### Single layers and their calculated effective electron mass, effective hole mass, band gap and energy above the bulk

The following table covers 9 single layers. Their effective electron mass, effective hole mass, band gap and energy above the bulk are not measured values but results of PBE+D3(BJ) calculations that I carried out with VASP.

| crystal | electron mass (mₑ) | hole mass (mₑ) | band gap (eV) | energy above the bulk (J/m²) |
|---|---|---|---|---|
| Bi2S2O | 0.135 | 0.106 | 0.96 | 0.711 |
| ScBiTe2S | 0.145 | 0.383 | 0.87 | 0.607 |
| Cd2SbPS6 | 0.224 | 0.611 | 1.52 | 0.317 |
| Sn3Se5S | 0.337 | 0.400 | 0.86 | 0.353 |
| MgAl2S4 | 0.346 | 0.663 | 2.14 | 0.284 |
| Hf2SnS6 | 0.470 | 0.415 | 1.08 | 0.352 |
| Hf2TiS6 | 0.528 | 0.220 | 0.57 | 0.424 |
| ZrSn2S6 | 0.652 | 0.346 | 0.97 | 0.334 |
| TiSn2S6 | 0.771 | 0.309 | 0.58 | 0.354 |

A larger band gap usually goes together with a larger effective hole mass in this table. The tendency does not hold for Bi2S2O and Sn3Se5S. The band gap is 0.96 eV for Bi2S2O and 0.86 eV for Sn3Se5S, so it is larger for Bi2S2O, whereas the effective hole mass of Bi2S2O (0.106 mₑ) is smaller than that of Sn3Se5S (0.400 mₑ). Although the band gap is almost equal for Bi2S2O (0.96 eV) and ZrSn2S6 (0.97 eV), the effective hole mass is 0.106 mₑ for Bi2S2O and 0.346 mₑ for ZrSn2S6.